The lattice parameter a, lattice parameter b and density below were calculated for 8 crystals of space group P2/m that contain tellurium with vdW-DF-cx, using SIESTA 5.4.2. The mean atomic mass column is derived from the formula, not computed.

```
crystal	a (Å)	b (Å)	density (g/cm³)	mean atomic mass (u)
TaPtTe2S2	5.8316	3.398	8.794	116
TiPtTe2S2	5.9058	3.513	7.053	94
HfPtTe4	6.3562	4.003	8.709	147
ZrTiSn2Te8	6.4626	3.923	6.229	116
VPtTe2S2	5.9840	3.363	7.172	94
BiSbTe3	7.5381	4.342	7.067	143
NbPtTe2S2	5.7290	3.389	7.804	101
ZrTaTe4	6.5958	3.803	7.722	130
```

In most cases, a crystal with a larger lattice parameter a also has a larger lattice parameter b. Compare VPtTe2S2 and TaPtTe2S2: the lattice parameter a of VPtTe2S2 is larger (5.9840 Å against 5.8316 Å), but its lattice parameter b is smaller (3.363 Å against 3.398 Å). Crystals that contain platinum (5 in the table) average 5.9613 Å in lattice parameter a, the rest 6.8655 Å.